## Point defects in crystals that contain niobium: calculated defect formation energy and maximum shift of a host atom

The table below lists 10 point defects in crystals that contain niobium together with their defect formation energy and maximum shift of a host atom, all of which were calculated with PBE in VASP 6.6.1.

| crystal | crystal structure | defect | defect formation energy (eV) | max. shift of a host atom (Å) |
|---|---|---|---|---|
| BaSrNb2O6 | Fm-3m | Sr interstitial, cell of 31 atoms | 6.2 | 1.251 |
| ScNbO4 | Cmc2_1 | O vacancy (next to 1 Nb), cell of 23 atoms | 5.1 | 0.985 |
| Lu2TaNbO8 | P2 | Ta-on-Lu antisite (site 1 of 2), cell of 24 atoms | 5.0 | 0.364 |
| Nb2GaC | P6_3/mmc | Ga vacancy, cell of 31 atoms | 2.6 | 0.080 |
| TaNb2Ru9 | P4/mmm | Ru vacancy (site 3 of 4), cell of 23 atoms | 2.4 | 0.084 |
| Nb2AsP | Cm | As-on-P antisite (site 1 of 3), cell of 36 atoms | 0.7 | 0.052 |
| NbW2CN2 | P3m1 | C-on-N antisite (next to 3 Nb and 3 W), cell of 24 atoms | 0.2 | 0.011 |
| TaNbN | P31m | H interstitial, cell of 28 atoms | 0.1 | 0.027 |
| TaNbWP3 | P3m1 | Nb-on-Ta antisite, cell of 24 atoms | -0.2 | 0.004 |
| NbAl6Mo | P4/mmm | O interstitial, cell of 33 atoms | -1.6 | 0.148 |

Of all the crystals in the table, the Sr interstitial in BaSrNb2O6 has the largest maximum shift of a host atom, at 1.251 Å, whereas the Nb-on-Ta antisite in TaNbWP3 has the smallest maximum shift of a host atom, at 0.004 Å. The table suggests that the defect formation energy follows the maximum shift of a host atom in the same direction, so that a larger maximum shift of a host atom generally goes along with a higher defect formation energy. The O interstitial in NbAl6Mo and the As-on-P antisite in Nb2AsP run against this tendency. The O interstitial in NbAl6Mo has the larger maximum shift of a host atom (0.148 Å against 0.052 Å), while its defect formation energy of -1.6 eV is lower than the 0.7 eV of the As-on-P antisite in Nb2AsP.

Each defect here is neutral, and its energy is calculated for atoms exchanged with the pure elements.